## Volume per atom and elastic constant C13 of crystals that contain aluminium, calculated values

The table below lists the volume per atom and elastic constant C13 of 15 crystals that contain aluminium. I calculated all values with SevenNet-0 in SevenNet 0.13.0.

```
crystal             volume per atom (Å³)  C13 (GPa)
AlIn4N5 (I4/mmm)                    12.3     137.92
Zr4AlInC2 (P-6m2)                   18.1      94.31
Zn2Al2CdO6 (R3m)                    11.5     107.72
AlCuO2 (P3m1)                       11.3      86.11
AlGaInN3 (P3m1)                     12.8      89.27
Al2In2Sb2PN (P3m1)                  25.4      36.06
LaSc2AlO6 (P-3m1)                   13.3     112.71
Mn4AlGaC2 (P-6m2)                   11.2     125.49
ZrAl2PbO6 (P4/mmm)                  10.5     131.09
AlIn6As7 (I-4m2)                    28.7      33.55
AlMo4P2C (P-3m1)                    14.3     166.96
AlIn4Sb5 (I-4)                      35.3      32.93
SmMn2AlAs (I4mm)                    17.1      57.51
TaAlCo2 (P4/mmm)                    13.0     170.96
Zr10Al3As3 (P-62m)                  20.5      76.18
```

Crystals with a larger volume per atom mostly have a lower elastic constant C13. I note an exception in AlMo4P2C and AlCuO2: AlMo4P2C has the larger volume per atom (14.3 Å³, against 11.3 Å³ for AlCuO2), while its elastic constant C13 of 166.96 GPa is higher than the 86.11 GPa of AlCuO2.

I find the largest volume per atom for AlIn4Sb5 (35.3 Å³) and the smallest for ZrAl2PbO6 (10.5 Å³). Averaged over the 6 crystals that contain indium, the volume per atom is 22.1 Å³. The remaining crystals average 13.6 Å³.